## Data for crystals of three elements: calculated effective electron mass, effective hole mass and minimum direct gap

Listed here are 6 crystals of three elements with their effective electron mass, effective hole mass and minimum direct gap. These are calculated values, obtained with PBE+SOC in SIESTA 5.4.2, not measurements. All structures were first relaxed with PBEsol. Only then were the listed properties calculated, with a different method. Unlike the other columns, the mean atomic mass was not calculated but simply taken from the formula.

```
crystal,structure,electron mass (mₑ),mean atomic mass (u),hole mass (mₑ),minimum direct gap (eV)
CdSnSe2,R3m,0.148,97,0.65,0.82
ZnCdSe2,P3m1,0.089,84,0.23,0.83
MgCdTe2,P3m1,0.115,98,0.26,1.27
Ga2InP3,I-4m2,0.118,58,0.23,1.35
MgCdSe2,P3m1,0.134,74,0.35,1.46
Si2SnO6,C2,0.606,30,2.96,3.55
```

As a rule, crystals with a larger effective hole mass also have a larger effective electron mass, though the tendency is not strict. One exception is MgCdTe2. Its effective hole mass is larger than that of Ga2InP3 (0.26 mₑ against 0.23 mₑ), yet its effective electron mass is smaller (0.115 mₑ against 0.118 mₑ).